# Films that contain gallium compared by minimum direct gap, ionisation energy and surface energy

The table lists minimum direct gap, ionisation energy and surface energy for 17 films that contain gallium, all calculated at the r2SCAN level with VASP.

```
crystal             crystal structure    film  minimum direct gap (eV)  ionisation energy (eV)  surface energy (J/m²)
GaInF6(11-20)                     R-3   5.2 Å                     4.62                    10.2                  0.858
Li3Al2GaO6(010)                  C2/m  12.8 Å                     4.18                     6.3                  2.221
GaN(110)                  zinc blende  11.1 Å                     1.96                     5.9                  2.043
AlGa4Sb2As3(11-20)                R3m   4.1 Å                     1.89                     5.4                  0.481
Ga3AlN4(010)                       Cm   4.7 Å                     1.80                     5.7                  2.192
Ga3AsN2(010)                   Cmc2_1   8.9 Å                     1.63                     5.4                  1.088
Al2GaSb3(010)                    Imm2  13.1 Å                     1.40                     4.9                  0.675
AlGa2In2P5(010)                    Cm   6.0 Å                     1.09                     5.6                  0.883
Ga3As2P(010)                     Imm2   5.9 Å                     1.08                     5.4                  0.782
AlGa2Sb3(100)                    Imm2   8.7 Å                     1.01                     4.9                  0.589
SrAl2GaAs(11-20)                 P3m1   4.2 Å                     0.92                     4.0                  0.670
AlGa4Sb5(100)                    Imm2   8.8 Å                     0.89                     4.8                  0.587
Al4GaAsP4(010)                     Cm   5.8 Å                     0.88                     5.7                  1.035
GaIn2SbAs2(010)                  Imm2  12.9 Å                     0.83                     4.7                  0.589
AlGaAsN(11-20)                    R3m   7.1 Å                     0.76                     5.2                  0.293
ScGa3C3(11-20)                  P-6m2   6.9 Å                     0.73                     3.8                  0.154
AlGa2InSb4(11-20)                 R3m   6.6 Å                     0.60                     4.9                  0.554
```

Between AlGa2InSb4(11-20) (0.60 eV) and GaInF6(11-20) (4.62 eV) lies the whole spread of minimum direct gap in this table. Sorting by ionisation energy puts the crystals roughly, but not strictly, in order of rising minimum direct gap. Not every pair fits. Al4GaAsP4(010) has 5.7 eV for the ionisation energy and Al2GaSb3(010) has 4.9 eV, but the minimum direct gap of Al4GaAsP4(010) (0.88 eV) is smaller than that of Al2GaSb3(010) (1.40 eV). Here too the tendency breaks down. With 5.2 eV, AlGaAsN(11-20) has a higher ionisation energy than SrAl2GaAs(11-20) (4.0 eV). Its minimum direct gap of 0.76 eV is nonetheless smaller than the 0.92 eV found for SrAl2GaAs(11-20).